Films that contain nickel: mean nearest-neighbour distance and surface energy from calculation

Using SevenNet-l3i5 as implemented in SevenNet 0.13.0, we computed the mean nearest-neighbour distance and surface energy of 14 films that contain nickel, and the table shows them side by side.

```
crystal	crystal structure	film	mean nearest-neighbour distance (Å)	surface energy (J/m²)
NiSi(001)	P2_13	9.0 Å	2.3403	0.772
CoNi(10-10)	R-3m	4.9 Å	2.3757	2.444
TiNiSi4(11-20)	R-3m	7.3 Å	2.3850	1.474
CoNiPt(11-20)	P3m1	5.3 Å	2.3941	1.904
FeNiPt(11-20)	P3m1	5.3 Å	2.3941	1.445
NiCu(10-10)	R-3m	4.3 Å	2.4044	1.807
Fe3CoNiPd(010)	Cm	7.2 Å	2.4310	2.297
ZrNiSi2(100)	Pmn2_1	5.8 Å	2.4375	1.322
Al3NiCu(11-20)	P3m1	4.1 Å	2.4486	1.356
Ni4Mo(100)	I4/m	8.5 Å	2.4562	2.553
Ni2Ir3(100)	C2/m	3.8 Å	2.4789	1.715
VNi2(010)	Immm	8.8 Å	2.4801	2.431
HfNi(001)	Cmcm	12.0 Å	2.5930	1.484
In3Ni2(10-10)	P-3m1	3.8 Å	2.5954	0.887
```

There is no obvious trend linking surface energy to mean nearest-neighbour distance among these crystals. The 3 crystals that contain silicon have a mean surface energy of 1.189 J/m², against 1.848 J/m² for the rest.